For 11 phosphorus-doped crystals, the table gives the substitution energy, distance to the site's neighbours and change in volume per atom obtained from r2SCAN+D3(BJ) calculations in the unnamed code.

| crystal | crystal structure | defect | substitution energy (eV) | mean distance to neighbours (Å) | change in volume (%) |
|---|---|---|---|---|---|
| MoTe4Br | P-1 | P-doped, cell of 24 atoms | 1.01 | 2.6479 | -2.01 |
| InSbTe2S | R3m | P-doped, cell of 35 atoms | 0.80 | 2.5943 | -1.72 |
| ZrSnSe2S2 | P2/m | P-doped, cell of 24 atoms | 2.05 | 2.6042 | -1.66 |
| In3Te4 | R-3m | P-doped, cell of 28 atoms | 1.07 | 2.5354 | -1.16 |
| BiSbTeSe2 | R3m | P-doped, cell of 35 atoms | 1.23 | 3.0184 | -1.14 |
| WSeS | P-6m2 | P-doped, cell of 24 atoms | 1.37 | 2.3835 | -1.05 |
| WS2 | R3m | P-doped, cell of 36 atoms | 1.86 | 2.4235 | -0.86 |
| NbWMo2S8 | Pm | P-doped, cell of 36 atoms | 1.94 | 2.4082 | -0.53 |
| In2SeS | R3m | P-doped, cell of 32 atoms | 2.07 | 2.5048 | -0.45 |
| GeO2 | P4_2/mnm | P-doped, cell of 48 atoms | 1.95 | 1.7500 | 0.28 |
| Zr2Hf2NbN5 | R3m | P-doped, cell of 40 atoms | 2.44 | 2.4499 | 2.62 |

At 2.44 eV, the substitution energy of P-doped Zr2Hf2NbN5 is the highest in the set. That of P-doped InSbTe2S, 0.80 eV, is the lowest. The substitution energy and the change in volume per atom tend to rise together: crystals with a higher substitution energy mostly show a larger change in volume per atom. Compare P-doped ZrSnSe2S2 and P-doped WSeS. Although the substitution energy of P-doped ZrSnSe2S2 is higher (2.05 eV against 1.37 eV), its change in volume per atom (-1.66 %) is smaller than the -1.05 % of P-doped WSeS. The 4 crystals that contain tellurium have a mean substitution energy of 1.03 eV, the others one of 1.95 eV. For the defects, which are neutral, the energies assume that atoms are exchanged with the pure elements.